Table of band gap and volume per atom for crystals of space group P2

For 12 crystals of space group P2 I computed the band gap and volume per atom using PBE+D3(BJ) as implemented in VASP 6.6.1. The values are collected below.

\begin{tabular}{lrr}
\hline
crystal & band gap (eV) & volume per atom (Å³) \\
\hline
HfTiF8 & 4.63 & 14.656 \\
TaBiCl8 & 2.31 & 29.263 \\
TaAsCl8 & 2.27 & 27.328 \\
TaSbCl8 & 2.02 & 28.872 \\
HfTiBr6Cl2 & 1.80 & 29.727 \\
NbBiCl8 & 1.77 & 28.923 \\
NbSbCl8 & 1.48 & 28.432 \\
ZrTiI8 & 1.02 & 38.147 \\
TeSe5 & 0.20 & 25.517 \\
VPtSn2S8 & 0.00 & 20.046 \\
TeSe & 0.00 & 28.292 \\
Ta2AlBiSe8 & 0.00 & 23.833 \\
\hline
\end{tabular}

In this set the volume per atom is smallest for HfTiF8 (14.656 Å³) and largest for ZrTiI8 (38.147 Å³). There is no clear tendency linking the volume per atom to the band gap among these crystals.